**A table of computed work function and net spin moment per atom for films with (110) faces**

We calculated the work function and net spin moment per atom of 10 films with (110) faces with PBE. The runs were done in GPAW 26.7.0. The table below collects the results.

| crystal | crystal structure | film | work function (eV) | net moment per atom (μB) |
|---|---|---|---|---|
| Al2CoPt(110) | P4/mmm | 4.2 Å | 4.903 | 0.154 |
| Co2Cu(110) | I4/mmm | 5.4 Å | 4.728 | 1.205 |
| AlFe3(110) | – | 8 Å, Fe at the surface | 4.721 | 1.681 |
| Mn3Cu2Pt5Sb5(110) | – | 11 Å, Cu at the surface | 4.644 | 0.837 |
| VCo2Si(110) | Heusler | 6.0 Å | 4.581 | 0.065 |
| MnNi(110) | CsCl type | 6.2 Å | 4.571 | 2.200 |
| AlFe(110) | CsCl type | 16.3 Å | 4.543 | 0.531 |
| CoAu(110) | P4/mmm | 5.9 Å | 4.307 | 0.982 |
| Fe(110) | fcc | 4.9 Å | 4.004 | 2.740 |
| Ti2Cu5Au3(110) | – | 10 Å, Ti at the surface | 3.982 | 0.100 |

Knowing the net spin moment per atom of a crystal here does not indicate its work function in any clear way. Among these crystals, the work function is largest for Al2CoPt(110) (4.903 eV). It is smallest for Ti2Cu5Au3(110) (3.982 eV). For the 3 crystals that contain aluminium, the work function averages 4.722 eV. For the others, it averages 4.402 eV.